Using GPAW at the LDA level, we calculated the band gaps of 13 crystals of space group P4/mmm that contain oxygen. The values are listed below. Each crystal structure was first relaxed with PBE, and the calculations were then performed on the relaxed structures. Note the mean atomic mass column: it comes straight from the formula rather than from the calculations.

| crystal | mean atomic mass (u) | band gap (eV) |
|---|---|---|
| MoTeO6 | 40 | 0.0 |
| W2MoO9 | 51 | 0.0 |
| TaPb2SbO6 | 81 | 0.0 |
| NbSn2SbO6 | 55 | 0.0 |
| BaAl2SnO6 | 41 | 0.0 |
| Sr6SnPbO2 | 88 | 0.0 |
| LiGe2BiO6 | 46 | 0.3 |
| Sr2NbAlO6 | 39 | 0.5 |
| BaTi2PbO6 | 54 | 1.5 |
| Sr3HfTi2O9 | 45 | 1.7 |
| LaScAl2O6 | 33 | 1.9 |
| Zr2SnPbO6 | 60 | 2.0 |
| BaCaHf2O6 | 63 | 3.5 |

For the 3 crystals that contain barium, the mean band gap comes to 1.7 eV. For all other crystals it is 0.6 eV. For this set of crystals, the mean atomic mass neither rises nor falls consistently with the band gap.